# Crystals of three elements: mean nearest-neighbour distance, longitudinal speed of sound, shear modulus and Debye temperature

The table lists the mean nearest-neighbour distance, longitudinal speed of sound, shear modulus and Debye temperature of 14 crystals of three elements, calculated with PET-OMAD-S in UPET.

```
crystal    structure  mean nearest-neighbour distance (Å)  longitudinal speed of sound (km/s)  shear modulus (GPa)  elastic Debye temperature (K)
ZnHg2Te3       I-4m2                                2.733                                 2.9                14.83                          150.0
Ba4ICl7           Pm                                3.116                                 3.4                11.89                          179.3
KIn6Ag4        P-6m2                                2.896                                 3.2                19.59                          188.6
CdPbSe2           Cm                                2.872                                 3.3                23.03                          194.6
In2SbAs       Pmn2_1                                2.681                                 3.6                21.18                          204.2
ScPb3S4        Pm-3m                                2.873                                 3.7                25.23                          221.1
SrMg2Sb2       P-3m1                                2.956                                 4.1                25.42                          260.2
Ti2CdPb         Pmmm                                2.951                                 4.0                39.99                          262.0
AlAgS2         I-42d                                2.325                                 4.9                18.58                          264.1
TiZnIr2       P4/mmm                                2.628                                 4.7                71.27                          305.2
Si5Ge5Sn2         Cm                                2.441                                 5.1                34.84                          326.6
LiAl2Ru      Heusler                                2.586                                 6.2                56.08                          467.2
Zr2HfN3         Cmcm                                2.245                                 6.8               142.55                          563.4
TaNb3N4           C2                                2.208                                 7.4               189.62                          652.0
```

The shear modulus ranges from 11.89 GPa for Ba4ICl7 to 189.62 GPa for TaNb3N4. The shear modulus and the Debye temperature tend to increase together across the table. CdPbSe2 departs from this tendency: its shear modulus is higher than that of AlAgS2 (23.03 GPa against 18.58 GPa), yet its Debye temperature is lower (194.6 K against 264.1 K).